Values of density of states near the Fermi level and outward shift of the neighbours obtained for point defects in crystals that contain molybdenum

Calculations with PBE+D3(BJ) in GPAW gave the density of states near the Fermi level and outward shift of the neighbours of 10 point defects in crystals that contain molybdenum, which are collected in the table below.

| crystal | crystal structure | defect | DOS within 0.4 eV of the Fermi level (states/eV per atom) | mean outward shift of neighbours (Å) |
|---|---|---|---|---|
| Ta2Mo2Se7S | P3m1 | Mo vacancy (site 1 of 2), cell of 35 atoms | 0.631 | 0.01 |
| TaMoSe2S2 | P-6m2 | Se-on-Mo antisite, cell of 24 atoms | 0.521 | 0.11 |
| ReMo3S8 | Pmm2 | S-on-Mo antisite (site 3 of 3), cell of 24 atoms | 0.405 | 0.03 |
| NbMoS4 | P-3m1 | Nb vacancy, cell of 35 atoms | 0.347 | -0.05 |
| TiMoS4 | P-6m2 | Mo-on-Ti antisite, cell of 24 atoms | 0.341 | -0.01 |
| VMoS4 | P-6m2 | Mo-on-V antisite, cell of 24 atoms | 0.320 | 0.04 |
| TaMo3Se8 | P-6m2 | Se-on-Mo antisite (site 2 of 2), cell of 36 atoms | 0.310 | 0.15 |
| TaMoS4 | P-6m2 | Mo-on-Ta antisite, cell of 24 atoms | 0.282 | -0.03 |
| TaMo3S8 | P-6m2 | Ta-on-Mo antisite (site 1 of 2), cell of 36 atoms | 0.254 | 0.03 |
| NbW2MoS8 | P3m1 | S vacancy (site 7 of 8), cell of 35 atoms | 0.204 | -0.02 |

The values did not reveal any clear connection between the density of states near the Fermi level and the outward shift of the neighbours. The 3 crystals that contain selenium had a mean outward shift of the neighbours of 0.09 Å, compared with 0.00 Å for the others.